Computed maximum shift of a host atom, outward shift of the neighbours and defect formation energy for a set of tin vacancies in crystals that contain sulfur

Calculated maximum shift of a host atom, outward shift of the neighbours and defect formation energy are given below for 11 tin vacancies in crystals that contain sulfur. All values were obtained with PBEsol using the unnamed plane-wave code.

```
crystal	crystal structure	defect	max. shift of a host atom (Å)	mean outward shift of neighbours (Å)	defect formation energy (eV)
ZrPtSn2Se4S4	–	Sn vacancy, sheet, cell of 35 atoms	1.10	-0.181	3.039
TiSnS4	Imma	Sn vacancy, cell of 35 atoms	0.96	0.255	3.692
SrSnS3	Pnma	Sn vacancy, cell of 39 atoms	0.94	0.199	3.521
SnS2	–	Sn vacancy, sheet, cell of 35 atoms	0.78	-0.300	4.034
TaSn2SeS5	–	Sn vacancy, sheet, cell of 35 atoms	0.52	0.168	3.185
Ge3Sn3Te5S	P1	Sn vacancy (next to 6 Te), cell of 23 atoms	0.41	-0.087	0.729
Sn4S5	I4/m	Sn vacancy, cell of 35 atoms	0.23	0.111	0.055
Sn3Pb3Se5S	P3m1	Sn vacancy (site 2 of 3), cell of 35 atoms	0.21	0.112	1.226
GeSn4Te2S3	Cm	Sn vacancy (site 3 of 4), cell of 29 atoms	0.19	0.169	0.674
Mg2SnS3	Immm	Sn vacancy, cell of 29 atoms	0.15	0.036	0.173
CoCu2SnS4	I-42m	Sn vacancy, cell of 31 atoms	0.08	0.017	2.081
```

In terms of defect formation energy, the Sn vacancy in SnS2 comes top with 4.034 eV and the Sn vacancy in Sn4S5 bottom with 0.055 eV. Where the maximum shift of a host atom is larger, the defect formation energy is usually higher too, although the relation is not strict. Compare the Sn vacancy in Sn4S5 and the Sn vacancy in CoCu2SnS4: the maximum shift of a host atom is larger for the Sn vacancy in Sn4S5 (0.23 Å as opposed to 0.08 Å), yet the defect formation energy of the Sn vacancy in Sn4S5 is lower, at 0.055 eV against 2.081 eV. All defects are taken as neutral. Their energies refer to exchange of atoms with the pure elements.